### Table of volume per atom and lattice parameter c for crystals of space group P-31m

For 10 crystals of space group P-31m, volume per atom and lattice parameter c were computed with SevenNet-0, using SevenNet, and are collected below. Mean atomic mass comes from the chemical formula, not from the calculations.

| crystal | mean atomic mass (u) | volume per atom (Å³) | c (Å) |
|---|---|---|---|
| Ag5Pb2O6 | 80.75 | 15.970 | 6.5255 |
| SrBi2Se6 | 108.82 | 32.736 | 5.8775 |
| BaSb2O6 | 52.98 | 16.370 | 5.8474 |
| Sn6O | 104.04 | 23.355 | 5.4655 |
| CaSb2O6 | 42.18 | 13.910 | 5.1180 |
| Cu2SnF6 | 39.98 | 13.305 | 4.9411 |
| MnAs2O6 | 33.42 | 11.008 | 4.7947 |
| NiP2O6 | 24.07 | 8.917 | 4.5736 |
| NiAs2O6 | 33.84 | 10.244 | 4.5420 |
| NiSb2O6 | 44.25 | 11.847 | 4.5263 |

As a rule, though with exceptions, the volume per atom is larger in crystals whose lattice parameter c is larger. Not every pair follows the tendency. The lattice parameter c of Ag5Pb2O6 is larger than that of Sn6O (6.5255 Å versus 5.4655 Å), while its volume per atom of 15.970 Å³ is smaller than the 23.355 Å³ of Sn6O. Although SrBi2Se6 and BaSb2O6 hardly differ in lattice parameter c (5.8775 Å versus 5.8474 Å), their volume per atom values, 32.736 Å³ and 16.370 Å³, are clearly different.